**Crystals of space group P2_1/m: volume per atom, minimum optical phonon frequency and maximum zone-centre phonon frequency without LO shift**

We calculated the volume per atom, minimum optical phonon frequency and maximum zone-centre phonon frequency without LO shift of 8 crystals of space group P2_1/m. The method was PBE, and the program was VASP 6.6.1.

```
crystal  volume per atom (Å³)  min. optical phonon at Γ (cm⁻¹)  max. phonon at Γ, no LO shift (cm⁻¹)
Mg3ZnO4                 9.735                            117.1                                 621.7
LaAsO3                 14.504                             21.6                                 699.0
ZrHfS4                 20.380                             58.3                                 343.7
LaLuS3                 24.746                             53.0                                 328.3
CaMgH4                 10.726                            106.2                                1403.4
ZrHfSe4                23.579                             42.3                                 229.4
TiNi                   13.803                            149.2                                 241.6
HfSiO4                 10.966                             68.3                                 996.4
```

The minimum optical phonon frequency generally decreases with increasing volume per atom. This holds for most, though not necessarily all, of the crystals. LaLuS3 and LaAsO3 run against this trend. LaLuS3 has the larger volume per atom (24.746 Å³ against 14.504 Å³). Yet its minimum optical phonon frequency is higher, at 53.0 cm⁻¹ against 21.6 cm⁻¹. The volume per atom of LaLuS3 is the largest in this set, at 24.746 Å³. At the other end, Mg3ZnO4 has a volume per atom of 9.735 Å³. Averaged over the 3 crystals that contain oxygen, the volume per atom is 11.735 Å³. Averaged over the rest, it is 18.647 Å³.